# Films with (110) faces and their calculated electron affinity, minimum direct gap and ionisation energy

For 16 films with (110) faces, we calculated the electron affinity, minimum direct gap and ionisation energy with PBE, using Quantum ESPRESSO, and collect the results in the following table. We did not relax the structures again. They had already been relaxed with PBEsol.

| crystal | crystal structure | film | electron affinity (eV) | minimum direct gap (eV) | ionisation energy (eV) |
|---|---|---|---|---|---|
| RbBr(110) | rock salt | 14.5 Å | 1.642 | 3.83 | 5.5 |
| Sn2IF3(110) | Cmcm | 12.2 Å | 2.610 | 2.71 | 5.3 |
| Na2Te(110) | antifluorite | 10.2 Å | 2.536 | 2.15 | 4.7 |
| Ba2PtH6(110) | Cmce | 10.9 Å | 1.633 | 2.06 | 3.7 |
| BaO(110) | rock salt | 11.7 Å | 1.129 | 1.75 | 2.7 |
| SiC(110) | zinc blende | 15.4 Å, H-capped | 3.395 | 1.70 | 5.1 |
| BAs(110) | – | 14 Å, As at the surface | 4.758 | 1.56 | 5.1 |
| Si(110) | diamond | 5.8 Å, H-capped | 3.379 | 1.49 | 4.9 |
| In2IBr(110) | Amm2 | 9.8 Å | 3.439 | 1.48 | 4.8 |
| GaAs(110) | zinc blende | 8.0 Å | 3.952 | 1.25 | 4.9 |
| AlN(110) | rock salt | 10.0 Å | 3.428 | 1.09 | 4.5 |
| PbS(110) | rock salt | 12.5 Å | 3.380 | 1.07 | 4.4 |
| ZrSnS4(110) | – | 8 Å, S at the surface | 5.238 | 0.96 | 6.2 |
| InSb(110) | zinc blende | 11.5 Å | 3.881 | 0.65 | 4.5 |
| GeSn(110) | zinc blende | 10.8 Å, H-capped | 3.912 | 0.55 | 4.4 |
| CdO(110) | zinc blende | 9.0 Å | 5.118 | 0.51 | 5.6 |

At the two ends of the range in minimum direct gap are RbBr(110), with 3.83 eV, and CdO(110), with 0.51 eV. Looking down the table, one sees that the electron affinity mostly runs opposite to the minimum direct gap: crystals with a larger minimum direct gap usually have a smaller electron affinity. The trend does not hold for BAs(110) and PbS(110). Although BAs(110) has the larger minimum direct gap of the two (1.56 eV against 1.07 eV), its electron affinity is larger than that of PbS(110) (4.758 eV against 3.380 eV).